### Table of maximum zone-centre phonon frequency without LO shift and band gap for crystals that contain yttrium

The following table gives the maximum zone-centre phonon frequency without LO shift and band gap of 8 crystals that contain yttrium. The values are results of optB88-vdW calculations carried out in SIESTA 5.4.2. Unlike the other quantities, the mean atomic mass requires no calculation beyond the formula.

| crystal | structure | max. phonon at Γ, no LO shift (cm⁻¹) | band gap (eV) | mean atomic mass (u) |
|---|---|---|---|---|
| Y4Bi3Sb | Pm-3m | 152.7 | 0.000 | 138.04 |
| YNiBi | half-Heusler | 181.4 | 0.240 | 118.86 |
| NaYAsBr | P4/mmm | 193.8 | 0.000 | 66.68 |
| LuYO3 | P3m1 | 509.9 | 4.186 | 62.37 |
| Y3C2Br | P-3m1 | 533.5 | 0.270 | 61.77 |
| Y4PN3 | Pm-3m | 420.9 | 0.000 | 53.58 |
| YSc2InN4 | I4/mmm | 536.5 | 0.688 | 43.71 |
| YNbO4 | P-4m2 | 634.3 | 1.557 | 40.97 |

The maximum zone-centre phonon frequency without LO shift ranges from 152.7 cm⁻¹ for Y4Bi3Sb to 634.3 cm⁻¹ for YNbO4. The mean atomic mass and the maximum zone-centre phonon frequency without LO shift broadly run against each other: crystals whose mean atomic mass is higher mostly have a lower maximum zone-centre phonon frequency without LO shift. A departure from this is found for LuYO3 and Y4PN3. Although the mean atomic mass of LuYO3 is higher (62.37 u versus 53.58 u), its maximum zone-centre phonon frequency without LO shift is higher (509.9 cm⁻¹ versus 420.9 cm⁻¹).